For 14 crystals of space group R-3m, the bulk modulus and elastic constant C33 were calculated with UPET 0.3.1 at the PET-OMat-S level. The results are given in the table.

```
crystal     bulk modulus (GPa)  C33 (GPa)
Bi                       27.62         39
TiSn3S8                  37.59         79
Li4SeS                   37.86         75
LiScS2                   54.33         85
Ge5Se3S2                 55.73         81
AuAsO2                  104.12        270
Ag4Pt                   112.00        169
GeB4                    134.43        306
Zr2FeAu3                138.58        208
Co3Pt2Si10              141.79        227
Y3In2N5                 152.13        292
FeCo2Pd4                162.38        302
Y2Sc3N5                 173.30        363
Ru4Mo3                  266.10        485
```

Of all entries, Ru4Mo3 has the highest elastic constant C33 and Bi the lowest, with 485 GPa and 39 GPa respectively. Where the bulk modulus is higher, the elastic constant C33 is mostly higher too. A departure from this tendency is seen for Zr2FeAu3 and AuAsO2. Although the bulk modulus of Zr2FeAu3 (138.58 GPa) is higher than that of AuAsO2 (104.12 GPa), its elastic constant C33 is lower, at 208 GPa against 270 GPa. An exception is likewise recorded for Co3Pt2Si10 relative to GeB4. The higher bulk modulus belongs to Co3Pt2Si10, at 141.79 GPa against 134.43 GPa, yet an elastic constant C33 of 227 GPa is obtained for Co3Pt2Si10, which is lower than the 306 GPa of GeB4. A mean elastic constant C33 of 80 GPa is obtained for the 4 crystals that contain sulfur, compared with 266 GPa for the rest.